**Calculated density of states near the Fermi level and Fermi velocity for crystals that contain silver**

For 14 crystals that contain silver, we calculated the density of states near the Fermi level and Fermi velocity with LDA in Elk, and the results are listed in the table. The structures used here had already been relaxed with another method, r2SCAN. Do not confuse the mean atomic mass with the calculated values. It is taken from the formula.

| crystal | structure | DOS within 0.2 eV of the Fermi level (states/eV per atom) | mean Fermi velocity (×10⁵ m/s) | mean atomic mass (u) |
|---|---|---|---|---|
| AgW3 | Cu3Au type | 0.57 | 6.21 | 164.8 |
| AgAu2Sn | P4/mmm | 0.28 | 10.04 | 155.1 |
| AgPt | CsCl type | 1.25 | 3.13 | 151.5 |
| HfAg | P4/nmm | 0.54 | 4.92 | 143.2 |
| InCuAgIr | Pmmm | 0.28 | 6.69 | 119.6 |
| ZrAg | P4/nmm | 0.57 | 4.90 | 99.5 |
| CuAg | R-3m | 0.29 | 12.11 | 85.7 |
| CuAg | P4/mmm | 0.29 | 9.93 | 85.7 |
| TiAg | P4/nmm | 0.52 | 3.65 | 77.9 |
| Zn2CuAg | P4/mmm | 0.25 | 12.05 | 75.5 |
| Cu3Ag | C2/m | 0.30 | 10.14 | 74.6 |
| CaAg | Cmcm | 0.59 | 5.54 | 74.0 |
| AlAg | Cmmm | 0.28 | 10.63 | 67.4 |
| AgF | rock salt | 0.66 | 1.83 | 63.4 |

The density of states near the Fermi level runs from 0.25 states/eV per atom for Zn2CuAg up to 1.25 states/eV per atom for AgPt. In most cases, going to a crystal with a higher Fermi velocity brings a lower density of states near the Fermi level.

Cu3Ag and InCuAgIr run against this: Cu3Ag has the higher Fermi velocity (10.14 ×10⁵ m/s against 6.69 ×10⁵ m/s), yet its density of states near the Fermi level is higher (0.30 states/eV per atom against 0.28 states/eV per atom). Averaged over the 5 crystals that contain copper, the density of states near the Fermi level is 0.28 states/eV per atom, compared with 0.58 states/eV per atom for the remaining ones. Along TiAg 0.52 states/eV per atom, ZrAg 0.57 states/eV per atom, HfAg 0.54 states/eV per atom, where one element moves down its group, the density of states near the Fermi level follows no single direction.